Below you will find 19 crystals of three elements, together with their mean nearest-neighbour distance and density. These numbers were calculated using UPET 0.3.1 and PET-OMat-S. Unlike the other columns, the mean atomic mass is simply worked out from the formula of each crystal.

```
crystal   structure  mean nearest-neighbour distance (Å)  density (g/cm³)  mean atomic mass (u)
HfSiO4           C2                                1.757             3.80                  45.1
Ag2WO4       spinel                                2.026             7.14                  66.2
InB4P5           Cm                                2.030             3.74                  31.3
InB3P4        P-4m2                                2.065             3.86                  33.9
NbCrN2         Pmm2                                2.118             7.46                  43.2
Co2SiGe      P2_1/m                                2.305             7.25                  54.6
NiPtGe2          Pm                                2.438            10.81                  99.8
Ti2SiGe       P-6m2                                2.599             4.64                  49.1
NbBiSe4        Cmmm                                2.639             5.94                 103.0
Li4InGe       P-6m2                                2.650             3.44                  35.9
MgZnTe2         R3m                                2.714             4.47                  86.2
CuBiS2       P4/mmm                                2.725             6.65                  84.2
Li3GaIn         R3m                                2.747             3.98                  41.1
ZnTlPt2      P4/mmm                                2.756            15.89                 165.0
ZrWSe4       P4/mmm                                2.758             7.36                  98.5
GaIn3Sb4      P-43m                                2.781             5.37                 112.7
Hf6AlSn        Pm-3                                2.831            11.89                 152.1
InPd2Sb      P4/mmm                                2.908             9.86                 112.4
La3In4Cl     I4/mcm                                3.042             6.64                 113.9
```

The largest mean nearest-neighbour distance in this table is that of La3In4Cl, 3.042 Å, while the smallest is that of HfSiO4, 1.757 Å. In most cases, a crystal whose mean nearest-neighbour distance is larger also has a higher mean atomic mass. Compare Li4InGe with Ag2WO4. Although Li4InGe has the larger mean nearest-neighbour distance of the two (2.650 Å and 2.026 Å), its mean atomic mass of 35.9 u is lower than the 66.2 u of Ag2WO4. The same thing happens with Li3GaIn and NiPtGe2. Although Li3GaIn has a larger mean nearest-neighbour distance than NiPtGe2 (2.747 Å versus 2.438 Å), its mean atomic mass is lower (41.1 u versus 99.8 u). Compare MgZnTe2 with ZnTlPt2. Their mean nearest-neighbour distance is almost identical, at 2.714 Å and 2.756 Å, yet the mean atomic mass is 86.2 u for MgZnTe2 and 165.0 u for ZnTlPt2.